**Crystals that contain tungsten, calculated Young's modulus and transverse speed of sound**

The table below holds Young's modulus and transverse speed of sound for 13 crystals that contain tungsten. All values were calculated with PET-OMat-S using UPET 0.3.1.

```
crystal   structure  Young's modulus (GPa)  transverse speed of sound (km/s)
Ni3PtW           Cm                    245                               2.5
Ta5W3          Cmm2                    165                               1.9
W3Mo5N8        P3m1                    520                               4.2
NbWMo2         Cmmm                    257                               2.9
TaW6            R-3                    317                               2.6
NbAl6W         Cmmm                    219                               3.9
TiWCN          P2/m                    373                               3.7
Ti3VW2N6       Amm2                    404                               4.1
Co6W         I4/mmm                    248                               2.9
VCrW2N4        P2/m                    553                               4.4
CrWO6          P2_1                    127                               3.2
Na2HfWO6         C2                     75                               2.2
NiWP2         P-3m1                    246                               3.2
```

VCrW2N4 has the highest Young's modulus in the table, 553 GPa. Na2HfWO6 has the lowest, 75 GPa. Crystals with a higher Young's modulus mostly have a higher transverse speed of sound as well. TaW6 vs NbAl6W: the Young's modulus of TaW6 is higher (317 GPa vs 219 GPa), its transverse speed of sound lower (2.6 km/s vs 3.9 km/s). Contrary to the trend. The 4 crystals that contain nitrogen average 462 GPa in Young's modulus. The others average 211 GPa.